# Results for crystals of three elements: band gap, effective hole mass and effective electron mass

The following 14 crystals of three elements are shown with band gap, effective hole mass and effective electron mass. The calculations used GLLB-SC and were run in GPAW 26.7.0. All calculations start from structures relaxed with PBE. The mean atomic mass needs no calculation. The formula alone fixes it.

```
crystal,mean atomic mass (u),band gap (eV),hole mass (mₑ),electron mass (mₑ)
AgAuF4 (I4/mcm),63.5,2.4,2.350,2.4
HfSi5C6 (P3m1),32.6,1.9,0.717,1.6
MoTeBr (F-43m),101.2,1.0,3.431,0.9
ZrSnC2 (P3m1),58.5,1.9,0.364,0.8
BaClF (P4/nmm),63.9,9.6,1.804,0.6
PbClF (P4/nmm),87.2,6.0,1.058,0.5
GePbI4 (C2/m),131.2,2.2,0.773,0.5
GeSiC2 (P6_3mc),31.2,3.0,0.579,0.4
MgSiP2 (I-42d),28.6,2.5,0.391,0.4
KInTe2 (I4/mcm),102.3,1.9,0.711,0.3
AlTlH4 (I4/mcm),39.2,1.3,0.515,0.3
Pb2SeS (Fd-3m),131.4,1.1,0.174,0.2
Cd3HgS4 (P3m1),83.3,1.4,0.341,0.1
Ge2SeS (Pmm2),64.1,0.3,0.122,0.1
```

HfSi5C6 and KInTe2 nearly match in effective hole mass, at 0.717 mₑ and 0.711 mₑ. They differ clearly in effective electron mass, at 1.6 mₑ and 0.3 mₑ. Where the effective hole mass is larger, the effective electron mass is mostly larger as well. Not every pair fits. For KInTe2 the effective hole mass is 0.711 mₑ, for ZrSnC2 it is 0.364 mₑ, so KInTe2 has the larger effective hole mass. Its effective electron mass, 0.3 mₑ, is still smaller than that of ZrSnC2, 0.8 mₑ.